### Calculated maximum atomic spin moments for crystals that contain iron

We calculate the maximum atomic spin moments of 15 crystals that contain iron with HSEsol, running VASP, and collect the results in this table. The calculations start from structures already relaxed with PBEsol. Unlike the other columns, the mean atomic mass follows from the formula rather than from the calculations.

| crystal | structure | max. spin moment of an atom (μB) | mean atomic mass (u) |
|---|---|---|---|
| La2AlFeO6 | R-3 | 0.972 | 45.7 |
| SrFeCO2 | P4/mmm | 3.154 | 37.5 |
| Ti2AlFeO6 | R-3 | 3.364 | 27.5 |
| NaFeS2 | P4_12_12 | 3.565 | 35.7 |
| TiFeO3 | R-3 | 3.669 | 30.3 |
| BaFeO3 | cubic perovskite | 3.690 | 48.2 |
| NaFeO2 | P4_12_12 | 3.969 | 27.7 |
| BiFeO3 | R3c | 4.100 | 62.6 |
| CrFeO3 | R32 | 4.134 | 31.2 |
| La2ScFeO6 | Pm | 4.140 | 47.5 |
| Ba2FeMoO6 | P4/mmm | 4.164 | 52.2 |
| FeCuO2 | C2/m | 4.175 | 37.8 |
| Ba2TaFeO6 | P4/mmm | 4.225 | 60.7 |
| NbFeSn2O6 | P4/mmm | 4.233 | 48.2 |
| LaFe3B4O12 | R32 | 4.275 | 27.1 |

The mean atomic mass varies without any clear dependence on the maximum atomic spin moment. The maximum atomic spin moment ranges from 0.972 μB for La2AlFeO6 to 4.275 μB for LaFe3B4O12. Averaged over the 3 crystals that contain lanthanum, the maximum atomic spin moment comes to 3.129 μB. The other crystals give a mean of 3.870 μB. The maximum atomic spin moment hardly separates TiFeO3 (3.669 μB) from BaFeO3 (3.690 μB), yet their mean atomic masses differ clearly, at 30.3 u and 48.2 u. Whether all of these crystals can be made lies outside what these calculations show. Some are known only on paper.